Films with (001) faces and their computed work function and surface energy

This table covers 15 films with (001) faces. The columns give work function and surface energy, calculated with PBEsol using GPAW 26.7.0.

| crystal | crystal structure | film | work function (eV) | surface energy (J/m²) |
|---|---|---|---|---|
| YB12(001) | Fm-3m | 3.7 Å | 5.881 | 3.789 |
| RhRu2(001) | Cmcm | 4.3 Å | 5.191 | 2.756 |
| CoF2(001) | rutile | 6.4 Å | 4.903 | 0.739 |
| CoNiSiGe(001) | P2_1 | 9.0 Å | 4.700 | 1.709 |
| NiCu(001) | P4/nmm | 7.0 Å | 4.694 | 1.819 |
| PdSi(001) | P2_13 | 9.7 Å | 4.685 | 0.775 |
| CoPdGe2(001) | P2_1 | 4.9 Å | 4.680 | 0.947 |
| AgAu2Sn(001) | Cmcm | 4.9 Å | 4.611 | 0.701 |
| HfGe2(001) | Cmcm | 3.8 Å | 4.443 | 1.456 |
| Ta3SiGe5(001) | C2 | 20.1 Å | 4.431 | 1.982 |
| TaW3Si8(001) | C2/m | 7.9 Å | 4.357 | 2.564 |
| Ti(001) | fcc | 12.2 Å | 4.159 | 1.793 |
| In(001) | bcc | 11.2 Å | 3.893 | 0.558 |
| TaNb2CN2(001) | Immm | 14.0 Å | 3.430 | 2.032 |
| Ti2NbN3(001) | I4/mmm | 19.2 Å | 3.256 | 1.579 |

Of all entries, YB12(001) has the largest work function (5.881 eV). Ti2NbN3(001) has the smallest (3.256 eV). In these data, the surface energy does not follow the work function in any clear way.